The 6 point defects in crystals that contain bromine in the following table are characterised by their maximum atomic spin moment and gap between filled and empty levels, each value being the result of a calculation with HSE06@PBE in GPAW 26.7.0. All structures had first been relaxed with r2SCAN+D3(BJ), and the present calculations were carried out on these relaxed structures.

```
crystal   crystal structure                              defect  max. spin moment of an atom (μB)  gap between filled and empty levels (eV)
BeBr2                  Ibam                               5% Se                             0.353                                     2.060
SbBr3                   R-3          Sn-doped, cell of 32 atoms                             0.213                                     0.851
BrF3                 Cmc2_1                              25% Te                             0.388                                     1.845
BiSBr                  Pnma  S-on-Br antisite, cell of 24 atoms                             0.376                                     1.104
H6C6Br3N             P2_1/m           S-doped, cell of 32 atoms                             0.302                                     1.393
BiBr3                  C2/m          Sn-doped, cell of 32 atoms                             0.213                                     0.753
```

Of the crystals listed, BeBr2 with 5% Se has the largest gap between filled and empty levels, 2.060 eV, and Sn-doped BiBr3 the smallest, at 0.753 eV. The gap between filled and empty levels broadly follows the maximum atomic spin moment, so that crystals whose maximum atomic spin moment is larger tend to have a gap between filled and empty levels that is larger too. A departure from this tendency is seen for BrF3 with 25% Te and BeBr2 with 5% Se. Of the two, BrF3 with 25% Te has the larger maximum atomic spin moment, 0.388 μB compared with 0.353 μB, whereas its gap between filled and empty levels, 1.845 eV, is smaller than the 2.060 eV of BeBr2 with 5% Se.